Crystals of space group P4/nmm that contain oxygen, calculated elastic constant C12, transverse speed of sound, elastic constant C11 and volume per atom

For 14 crystals of space group P4/nmm that contain oxygen, the table gives the elastic constant C12, transverse speed of sound, elastic constant C11 and volume per atom, as calculated with MACE-MPA-0 in MACE.

| crystal | C12 (GPa) | transverse speed of sound (km/s) | C11 (GPa) | volume per atom (Å³) |
|---|---|---|---|---|
| Zn3SiO5 | 102 | 3.2 | 216 | 11.0 |
| Li2ZrSiO5 | 39 | 4.2 | 231 | 11.3 |
| TaPO5 | 53 | 3.5 | 311 | 12.2 |
| NbPO5 | 70 | 3.8 | 255 | 12.8 |
| ZrSiO | 178 | 4.5 | 333 | 13.3 |
| LaYH2O2 | 72 | 3.4 | 182 | 14.0 |
| KLaGeO4 | 72 | 3.2 | 181 | 14.2 |
| WO3 | 199 | 3.8 | 330 | 14.5 |
| KCeTiO4 | 41 | 3.0 | 160 | 14.5 |
| KLaHfO4 | 22 | 2.5 | 154 | 16.2 |
| KLaZrO4 | 33 | 3.0 | 153 | 16.5 |
| LiNdSO | 40 | 3.0 | 166 | 16.9 |
| CeAsO | 43 | 2.9 | 173 | 17.7 |
| NaLaSO | 32 | 2.6 | 116 | 20.0 |

The transverse speed of sound tends to be higher where the elastic constant C11 is higher. Counterexample: TaPO5 and Li2ZrSiO5. Elastic constant C11: 311 GPa and 231 GPa. Transverse speed of sound: 3.5 km/s and 4.2 km/s. So TaPO5 has the higher elastic constant C11 and yet the lower transverse speed of sound. A further counterexample is CeAsO compared with KCeTiO4. Its elastic constant C11 is higher (173 GPa against 160 GPa), and its transverse speed of sound is nevertheless lower (2.9 km/s against 3.0 km/s). Of all entries, ZrSiO has the highest elastic constant C11 and NaLaSO the lowest: 333 GPa and 116 GPa. Average elastic constant C11 of the 5 crystals that contain lanthanum: 157 GPa. Of the others: 242 GPa. These calculations do not show whether all of these crystals can be made. Some of them exist only on paper.